A table of volume per atom and density for crystals that contain lanthanum

This table brings together 10 crystals that contain lanthanum and their volume per atom and density. The numbers come from PET-OMat-S calculations run in UPET. The mean atomic mass is included for reference and follows from the formula alone.

| crystal | mean atomic mass (u) | volume per atom (Å³) | density (g/cm³) |
|---|---|---|---|
| RbLaCl4 (R-3m) | 61 | 32.597 | 3.1 |
| La2H2C (I-4m2) | 58 | 26.226 | 3.7 |
| KLaTi2O6 (P4/mmm) | 37 | 12.211 | 5.0 |
| LaYO3 (P3m1) | 55 | 15.213 | 6.0 |
| La2AsN (P4/mmm) | 92 | 24.668 | 6.2 |
| SrLaCoO4 (Cmcm) | 50 | 13.002 | 6.4 |
| LaCoO3 (R-3c) | 49 | 11.517 | 7.1 |
| LaAl2BiO6 (Fm-3m) | 50 | 10.957 | 7.5 |
| La2Hf2O7 (Fd-3m) | 68 | 14.336 | 7.9 |
| LaNi3 (R-3m) | 79 | 15.248 | 8.6 |

The volume per atom and the mean atomic mass mostly go up together in this table: a larger volume per atom usually comes with a higher mean atomic mass. Not every crystal fits, though. RbLaCl4 has a larger volume per atom than La2AsN (32.597 Å³ against 24.668 Å³), yet a lower mean atomic mass (61 u against 92 u). No crystal here goes above the volume per atom of RbLaCl4, which is 32.597 Å³, or below that of LaAl2BiO6, which is 10.957 Å³. The volume per atom of LaYO3, 15.213 Å³, is very close to that of LaNi3, 15.248 Å³. Their mean atomic mass is not: 55 u for LaYO3 and 79 u for LaNi3. If we split the table, the 6 crystals that contain oxygen come to a mean volume per atom of 12.873 Å³, against 24.685 Å³ for all others.